# Results for point defects in crystals that contain niobium: pair interaction energy and density of states near the Fermi level

For 6 point defects in crystals that contain niobium, the pair interaction energy and density of states near the Fermi level were calculated with r2SCAN using the unnamed code and are given below.

```
crystal	crystal structure	defect	pair interaction energy, negative for attraction (eV)	DOS within 0.4 eV of the Fermi level (states/eV per atom)
Nb5C2N3	Cm	middle pair of Ta dopants, cell of 30 atoms	0.01	0.43
NbS	WC type	far pair of Se dopants, cell of 36 atoms	-0.05	0.59
NbTe2	C2/m	close pair of Se dopants, cell of 27 atoms	-0.08	0.43
Ta4NbC4	I4/m	far pair of S dopants, cell of 36 atoms	-0.38	0.34
NbB2	P6/mmm	far pair of Al dopants, cell of 54 atoms	-0.42	0.33
NbB	Cmcm	middle pair of Al dopants, cell of 28 atoms	-0.62	0.25
```

- The highest pair interaction energy belongs to Nb5C2N3 (middle pair of Ta dopants) (0.01 eV), the lowest to NbB (middle pair of Al dopants) (-0.62 eV).
- Crystals with a higher pair interaction energy tend to have a higher density of states near the Fermi level as well.
- Nb5C2N3 (middle pair of Ta dopants) departs from this trend: its pair interaction energy of 0.01 eV exceeds the -0.05 eV of NbS (far pair of Se dopants), yet its density of states near the Fermi level of 0.43 states/eV per atom is lower than the 0.59 states/eV per atom of NbS (far pair of Se dopants).